# Results for crystals with the cubic perovskite structure: band gap and net spin moment per atom

The table lists the band gap and net spin moment per atom of 8 crystals with the cubic perovskite structure, calculated with r2SCAN in GPAW. The mean atomic mass is not a calculated result but follows directly from the formula.

| crystal | band gap (eV) | mean atomic mass (u) | net moment per atom (μB) |
|---|---|---|---|
| RbMnF3 | 3.530 | 39.48 | 0.00 |
| CsNiF3 | 3.166 | 49.72 | 0.00 |
| RbNiF3 | 3.156 | 40.23 | 0.00 |
| BaRuO3 | 0.000 | 57.28 | 0.46 |
| MnTlF3 | 2.482 | 63.26 | 0.00 |
| SrRuO3 | 0.000 | 47.34 | 0.43 |
| CrPbO3 | 0.000 | 61.44 | 0.40 |
| LaCrO3 | 1.302 | 47.78 | 0.60 |

Splitting the table, the 4 crystals that contain oxygen give a mean net spin moment per atom of 0.47 μB and the others a mean of 0.00 μB. Ranked by net spin moment per atom, the crystals largely fall in the reverse order in band gap, but the match is not exact. The tendency does not hold for LaCrO3 and SrRuO3. Although LaCrO3 has a larger net spin moment per atom (0.60 μB against 0.43 μB), its band gap is larger (1.302 eV against 0.000 eV).